Formation energy, lattice parameter a and density of states near the Fermi level computed for crystals of space group P3m1 that contain tellurium

What follows are calculated formation energy, lattice parameter a and density of states near the Fermi level for 11 crystals of space group P3m1 that contain tellurium. I did the calculations in VASP 6.6.1 at the rVV10 level.

```
crystal     formation energy (eV/atom)  a (Å)  DOS within 0.2 eV of the Fermi level (states/eV per atom)
TiSnTe4                         -0.310  4.041                                                      0.649
TaMoTe2S2                       -0.577  3.484                                                      0.582
TaReTeSe3                       -0.319  3.532                                                      0.766
TaMoTe3S                        -0.317  3.570                                                      0.681
NbReTeSe3                       -0.300  3.541                                                      0.885
NbSnTe4                         -0.143  3.967                                                      0.871
ScGaGe2Te5                      -0.402  4.182                                                      0.420
TaNbTeSe3                       -0.637  3.560                                                      0.955
Hf2TeS3                         -1.254  3.631                                                      0.408
NbWTeSe3                        -0.470  3.483                                                      0.616
PtMoTe2S2                       -0.211  3.494                                                      0.583
```

There is no pattern I can make out linking formation energy to lattice parameter a for these crystals. The spread in lattice parameter a is set by ScGaGe2Te5, at 4.182 Å, and NbWTeSe3, at 3.483 Å. I averaged the lattice parameter a separately: 3.529 Å for the 4 crystals that contain selenium, and 3.767 Å for the rest.